Record of ionisation energy, band gap and electron affinity for films that contain arsenic

Runs in VASP with HSE03 gave the ionisation energy, band gap and electron affinity of the 13 films that contain arsenic listed in the table. Geometry: relaxed with PBEsol prior to the calculations recorded here.

<table>
<tr><th>crystal</th><th>crystal structure</th><th>film</th><th>ionisation energy (eV)</th><th>band gap (eV)</th><th>electron affinity (eV)</th></tr>
<tr><td>Al6SbAs2P3(100)</td><td>C2</td><td>6.0 Å</td><td>5.532</td><td>0.47</td><td>5.1</td></tr>
<tr><td>Al2AsP(11-20)</td><td>R3m</td><td>5.9 Å</td><td>5.791</td><td>0.75</td><td>5.0</td></tr>
<tr><td>Be3Si3AsP5(11-20)</td><td>–</td><td>11 Å, As at the surface</td><td>5.506</td><td>0.65</td><td>4.9</td></tr>
<tr><td>In3SbAs2(11-20)</td><td>P3m1</td><td>6.6 Å</td><td>5.081</td><td>0.68</td><td>4.4</td></tr>
<tr><td>ZnSiAs2(110)</td><td>I-42d</td><td>7.9 Å</td><td>5.390</td><td>0.99</td><td>4.4</td></tr>
<tr><td>Al4Sb3As(010)</td><td>Cm</td><td>10.7 Å</td><td>5.259</td><td>0.93</td><td>4.3</td></tr>
<tr><td>In3As2N(100)</td><td>Imm2</td><td>8.0 Å</td><td>5.395</td><td>1.25</td><td>4.1</td></tr>
<tr><td>InAs(110)</td><td>zinc blende</td><td>12.9 Å</td><td>5.153</td><td>1.06</td><td>4.1</td></tr>
<tr><td>In3AsP2(11-20)</td><td>P3m1</td><td>10.5 Å</td><td>5.377</td><td>1.41</td><td>4.0</td></tr>
<tr><td>AlIn2Sb2As(11-20)</td><td>P3m1</td><td>8.9 Å</td><td>5.118</td><td>1.31</td><td>3.8</td></tr>
<tr><td>GaIn2As3(100)</td><td>I-4m2</td><td>8.4 Å</td><td>5.149</td><td>1.38</td><td>3.8</td></tr>
<tr><td>AlAs(10-10)</td><td>wurtzite</td><td>17.4 Å</td><td>5.673</td><td>2.03</td><td>3.6</td></tr>
<tr><td>In2SbAs(110)</td><td>–</td><td>9 Å, Sb at the surface</td><td>4.721</td><td>1.11</td><td>3.6</td></tr>
</table>

AlAs(10-10) came out with the largest band gap (2.03 eV), while Al6SbAs2P3(100) had the smallest band gap (0.47 eV). The table showed a tendency for the band gap to be smaller in crystals whose electron affinity was larger.

One case ran the other way: In3AsP2(11-20), with the larger electron affinity (4.0 eV against 3.6 eV for In2SbAs(110)), had a band gap of 1.41 eV, larger than the 1.11 eV of In2SbAs(110). Mean band gap: 0.82 eV for the 4 crystals that contain phosphorus, 1.19 eV for the others.